Computed effective hole mass, mean nearest-neighbour distance and band gap of selected crystals of three elements

For 11 crystals of three elements, the effective hole mass, mean nearest-neighbour distance and band gap were calculated with LDA, using GPAW, and are summarised in the table.

```
crystal                    hole mass (mₑ)  mean nearest-neighbour distance (Å)  band gap (eV)
LuNbO4 (I4_1/amd)                    1.42                                1.875          4.056
LiInBr4 (Cmmm)                       1.04                                2.620          1.452
InAlN2 (Cm)                          0.42                                1.944          1.375
AlInP2 (P-4m2)                       0.25                                2.402          1.450
CsTlCl3 (Fm-3m)                      0.47                                2.843          0.364
AlGa3P4 (Amm2)                       0.23                                2.352          1.426
GaAl3N4 (P-43m)                      0.99                                1.894          3.396
Ga3As2P (Cc)                         0.12                                2.384          0.879
BiIO (P4/nmm)                        0.58                                2.650          1.521
MgZn2Te3 (P3m1)                      0.23                                2.612          1.366
HfPbO3 (cubic perovskite)            0.45                                2.210          2.357
```

For LuNbO4, an effective hole mass of 1.42 mₑ is obtained, the largest in the table. The smallest, 0.12 mₑ, is obtained for Ga3As2P. The effective hole mass and the band gap tend to rise together, with a larger effective hole mass usually accompanied by a larger band gap. An exception is seen for CsTlCl3 and AlGa3P4: CsTlCl3 has the larger effective hole mass of the two (0.47 mₑ against 0.23 mₑ), yet its band gap is smaller (0.364 eV against 1.426 eV). The 3 crystals that contain phosphorus have a mean effective hole mass of 0.20 mₑ, the others one of 0.70 mₑ.